## Density and volume per atom of crystals that contain iodine

The density and volume per atom shown here for 9 crystals that contain iodine were not measured but calculated, with PBE as implemented in VASP. Values of the mean atomic mass were taken from the chemical formula and did not come from the calculations.

```
crystal,structure,density (g/cm³),mean atomic mass (u),volume per atom (Å³)
Hg2SbI,P6/mmm,6.8,162,39.6
NdPbI4,F-43m,6.3,143,37.7
SmZn3I2,Cmmm,5.7,100,29.2
SmZn3I2,P4/mmm,5.3,100,31.1
KPd2Se2I,I4/mmm,5.2,89,28.5
CuI2,CdI2 type,5.1,106,34.2
TmI4,Ccce,5.0,135,44.5
Y4I,Cmmm,4.6,97,34.7
Na4ICl3,P4/mmm,2.7,41,25.2
```

In most cases, a larger volume per atom was accompanied by a higher mean atomic mass. A comparison of Y4I and SmZn3I2 (Cmmm) gave a contrary result: Y4I had a larger volume per atom (34.7 Å³, against 29.2 Å³ for SmZn3I2 (Cmmm)), but its mean atomic mass was lower (97 u, against 100 u).